Values of band gap and mean nearest-neighbour distance calculated for crystals that contain sodium

Listed below are the band gap and mean nearest-neighbour distance of 8 crystals that contain sodium, as calculated with PBEsol using VASP.

```
crystal     structure  band gap (eV)  mean nearest-neighbour distance (Å)
K5NaP2           P3m1           0.20                                 3.14
NaSb        NiAs type           0.00                                 2.93
NaLaS2       I4_1/amd           2.29                                 2.85
Na5AlSe2S2       P2_1           2.32                                 2.54
NaTaO3           R-3c           2.65                                 2.07
NaBS2             R3m           0.60                                 2.04
NaLi7F8         Fm-3m           8.39                                 2.02
NaCaSiHO4        P2_1           4.56                                 1.63
```

With 3.14 Å, K5NaP2 has the largest mean nearest-neighbour distance of all crystals in the table, whereas the mean nearest-neighbour distance of NaCaSiHO4 is smallest, at 1.63 Å. In general, a larger band gap is accompanied by a smaller mean nearest-neighbour distance. An exception to this trend is Na5AlSe2S2: its band gap is larger than that of NaBS2 (2.32 eV vs 0.60 eV), yet its mean nearest-neighbour distance is larger (2.54 Å vs 2.04 Å).